Computed volume per atom and density, crystals of space group P3m1

We calculate the volume per atom and density of 10 crystals of space group P3m1 with PET-OMAD-S, using UPET, and collect the results in the table below. Unlike the other values, the mean atomic mass follows directly from the formula. These results say nothing about whether every crystal here can actually be made. Some exist only on paper.

```
crystal     mean atomic mass (u)  volume per atom (Å³)  density (g/cm³)
Cd4TeSe3                     102                  29.6              5.7
Al5GaSb6                      78                  29.0              4.5
InAgS2                        72                  24.2              4.9
AlBSb2                        70                  23.1              5.1
PdPtSbI                      138                  21.8             10.5
Ga6AsP5                       54                  20.5              4.4
GaB5As3P3                     37                  13.7              4.5
MgZn2CdO4                     41                  12.8              5.4
GeSnC4                        40                  10.9              6.1
Ti3Nb2W3N8                    62                  10.0             10.3
```

The table places Cd4TeSe3 at one end of the volume per atom range, with 29.6 Å³, and Ti3Nb2W3N8 at the other, with 10.0 Å³. As a rule, where the mean atomic mass is higher, the volume per atom is larger too. The tendency does not hold for Ti3Nb2W3N8 and GaB5As3P3. With 62 u against 37 u, Ti3Nb2W3N8 has the higher mean atomic mass, yet its volume per atom (10.0 Å³) is smaller than that of GaB5As3P3 (13.7 Å³). On average, the volume per atom comes to 24.6 Å³ for the 3 crystals that contain antimony and to 17.4 Å³ for the rest.